Minimum direct gap and effective hole mass, crystals of space group I-4m2

The minimum direct gap and effective hole mass of 7 crystals of space group I-4m2 were calculated with revTPSS, using VASP, and are given in the table. Relaxation of the structures was done earlier, with r2SCAN. Mean atomic mass is not a calculated result. It follows from the formula.

```
crystal     minimum direct gap (eV)  hole mass (mₑ)  mean atomic mass (u)
AlIn2SbP2                       0.5           0.144                    73
Al3SbAs2                        1.3           0.234                    59
NbAlSiGeO8                      3.8           2.266                    29
ScNbO4                          2.3           2.386                    34
NbAlO4                          1.8           2.566                    31
YNbO4                           2.3           2.882                    41
YNbSiGeO8                       3.1           3.063                    34
```

A higher mean atomic mass generally goes with a smaller minimum direct gap here, though not in every case. ScNbO4 and NbAlO4 go against this: ScNbO4 has the higher mean atomic mass (34 u against 31 u) but the larger minimum direct gap (2.3 eV against 1.8 eV). Minimum direct gap spans from 0.5 eV for AlIn2SbP2 to 3.8 eV for NbAlSiGeO8.